# Crystals that contain calcium: calculated mean nearest-neighbour distance, formation energy and band gap

What follows is a table of 7 crystals that contain calcium with their mean nearest-neighbour distance, formation energy and band gap, each value calculated with PBE in VASP.

\begin{tabular}{lrrrr}
\hline
crystal & structure & mean nearest-neighbour distance (Å) & formation energy (eV/atom) & band gap (eV) \\
\hline
CaZrAl2O6 & R32 & 1.95 & -3.062 & 3.68 \\
CaLi2Si2O6 & R-3 & 1.72 & -2.457 & 3.17 \\
CaNb2Pb3O9 & P-3m1 & 2.12 & -2.153 & 2.71 \\
Ca2AlAuO4 & P4/mmm & 2.18 & -1.856 & 0.00 \\
Ca4AsPI2 & C2/m & 3.00 & -1.462 & 1.55 \\
Ca6GaN5 & P6\_3/mcm & 2.24 & -0.802 & 0.81 \\
BaCaAl4Si2Pb2 & P3m1 & 2.73 & -0.144 & 0.00 \\
\hline
\end{tabular}

The formation energy and the band gap broadly run against each other here, so that a higher formation energy usually comes with a smaller band gap. Ca6GaN5 and Ca2AlAuO4 go against the trend. With a formation energy of −0.802 eV/atom, Ca6GaN5 lies above Ca2AlAuO4 at −1.856 eV/atom, while its band gap is larger, at 0.81 eV against 0.00 eV. Averaged over the 4 crystals that contain oxygen, the band gap is 2.39 eV, compared with 0.79 eV for the rest.